Computed density of states near the Fermi level, maximum atomic spin moment and degree of spin polarisation near the Fermi level: crystals that contain iridium

The table lists density of states near the Fermi level, maximum atomic spin moment and degree of spin polarisation near the Fermi level for 8 crystals that contain iridium, calculated with LDA in Quantum ESPRESSO. All geometries come from an earlier relaxation with PBE. The mean atomic mass is not a calculated result. It follows from the formula.

| crystal | structure | DOS within 0.2 eV of the Fermi level (states/eV per atom) | max. spin moment of an atom (μB) | mean atomic mass (u) | degree of spin polarisation (%) |
|---|---|---|---|---|---|
| Co2RhIr | R-3m | 1.5 | 1.712 | 103 | 17.18 |
| Co2IrRu | C2/m | 1.5 | 1.235 | 103 | 7.27 |
| Co2Ir | I4/mmm | 1.4 | 1.567 | 103 | 10.74 |
| FeNiIr2 | P4/mmm | 1.3 | 2.509 | 125 | 11.56 |
| Co5Ir | Amm2 | 1.1 | 1.815 | 81 | 25.81 |
| Sr2PdIrO6 | I4/m | 0.7 | 0.687 | 57 | 9.78 |
| Fe3Ir3AsP2 | Pm | 0.6 | 2.313 | 98 | 69.26 |
| Sr2CoIrO6 | I4/m | 0.6 | 2.703 | 52 | 44.77 |

Averaged over the 5 crystals that contain cobalt, the density of states near the Fermi level is 1.2 states/eV per atom. The remaining crystals average 0.9 states/eV per atom. Where the mean atomic mass is higher, the density of states near the Fermi level is usually higher too. Compare FeNiIr2 and Co2RhIr: the mean atomic mass is higher for FeNiIr2 (125 u, against 103 u), but the density of states near the Fermi level is lower (1.3 states/eV per atom, against 1.5 states/eV per atom).